Elastic constant C11, formation energy and elastic constant C33 of crystals of space group R3m that contain chlorine: calculated values

Listed below are 12 crystals of space group R3m that contain chlorine with their elastic constant C11, formation energy and elastic constant C33, calculated in UPET at the PET-OMat-S level.

| crystal | C11 (GPa) | formation energy (eV/atom) | C33 (GPa) |
|---|---|---|---|
| Cs2MoBr3Cl3 | 15 | -1.48 | 15 |
| RbYBr2Cl2 | 15 | -2.13 | 26 |
| KYBr2Cl2 | 24 | -2.12 | 26 |
| NaYBr2Cl2 | 36 | -2.03 | 27 |
| MnCdAsCl | 47 | -0.30 | 46 |
| BaHfPCl | 69 | -1.21 | 61 |
| BaZrPCl | 70 | -1.33 | 66 |
| Cu3Ag2BrCl4 | 49 | -0.50 | 73 |
| BaHfCCl | 154 | -0.86 | 108 |
| NaTiNCl | 146 | -1.24 | 119 |
| Ni3Sn2PCl | 100 | -0.30 | 121 |
| NiAgAsCl | 71 | -0.22 | 122 |

The series NaYBr2Cl2 36 GPa, KYBr2Cl2 24 GPa, RbYBr2Cl2 15 GPa varies a single element down its group. Each step lowers the elastic constant C11. Crystals with a higher elastic constant C11 tend to have a higher elastic constant C33. The tendency does not hold for BaHfCCl compared with NiAgAsCl. Although the elastic constant C11 of BaHfCCl is higher, at 154 GPa against 71 GPa, its elastic constant C33 of 108 GPa is lower than the 122 GPa of NiAgAsCl. For BaZrPCl and NiAgAsCl, the elastic constant C11 nearly coincides (70 GPa, 71 GPa), while the elastic constant C33 separates them (66 GPa, 122 GPa). Averaged over the 5 crystals that contain bromine, the elastic constant C11 is 28 GPa. For the remaining crystals it is 94 GPa.